## Calculated mean nearest-neighbour distance, bulk modulus, formation energy and maximum zone-centre phonon frequency without LO shift for crystals that contain cobalt

We calculated the mean nearest-neighbour distance, bulk modulus, formation energy and maximum zone-centre phonon frequency without LO shift of 9 crystals that contain cobalt with PET-OMat-S, using UPET, and collected the results in the table below.

```
crystal      structure  mean nearest-neighbour distance (Å)  bulk modulus (GPa)  formation energy (eV/atom)  max. phonon at Γ, no LO shift (cm⁻¹)
La2Ga5In5Co      I-4m2                               2.7796               42.53                     -0.2788                                 239.8
CoNi2Sn6          Immm                               2.6904               80.10                     -0.1459                                 182.5
CoCu3             C2/m                               2.4986              154.79                      0.1217                                 267.3
Co9Pd             Amm2                               2.4607              158.50                      0.0222                                 260.9
Co2PdPtSi4          Pm                               2.3279              175.43                     -0.5766                                 407.1
HfCo4Mo          F-43m                               2.5152              179.71                     -0.1267                                 340.2
Fe5Co6CuPt2       P4mm                               2.4652              181.77                     -0.0439                                 277.1
Fe3CoPt8          P2/m                               2.6833              187.07                     -0.2098                                 217.8
AlCoNiRu         F-43m                               2.5210              188.16                     -0.1733                                 329.8
```

Crystals with a higher maximum zone-centre phonon frequency without LO shift mostly showed a smaller mean nearest-neighbour distance. One deviation concerned HfCo4Mo and Co9Pd. Although HfCo4Mo had the higher maximum zone-centre phonon frequency without LO shift, with 340.2 cm⁻¹ against 260.9 cm⁻¹, its mean nearest-neighbour distance (2.5152 Å) was larger than that of Co9Pd (2.4607 Å). Of the crystals listed, La2Ga5In5Co had the largest mean nearest-neighbour distance (2.7796 Å) and Co2PdPtSi4 the smallest (2.3279 Å).